Listed are 11 crystals of space group P-4m2 with their volume per atom, band gap and density, as calculated by WC in SIESTA. It is known that WC usually gives smaller band gaps than are measured.

| crystal | volume per atom (Å³) | band gap (eV) | density (g/cm³) |
|---|---|---|---|
| CdHg3Te4 | 34.786 | 0.00 | 7.31 |
| In2BiAs | 33.397 | 0.00 | 6.38 |
| SiSn3 | 31.192 | 0.00 | 5.11 |
| MgCdSe2 | 27.514 | 1.51 | 4.45 |
| GaInAs2 | 25.980 | 0.00 | 5.34 |
| Al2SbP | 24.792 | 0.55 | 3.46 |
| GaCuS2 | 18.555 | 0.62 | 4.42 |
| NiPdPt2Si2 | 14.665 | 0.00 | 11.54 |
| SiGeSn2C4 | 13.627 | 1.15 | 5.88 |
| ScAlN2 | 12.372 | 2.08 | 3.35 |
| MgZnO2 | 12.000 | 1.95 | 4.21 |

Crystals with a larger band gap tend to have a lower density, though not without exceptions. The tendency does not hold for MgCdSe2 compared with Al2SbP. With band gap values of 1.51 eV and 0.55 eV, their densities are 4.45 g/cm³ and 3.46 g/cm³, so the density of MgCdSe2 is higher. Among the 3 crystals that contain silicon, the density averages 7.51 g/cm³, against 4.87 g/cm³ among the others.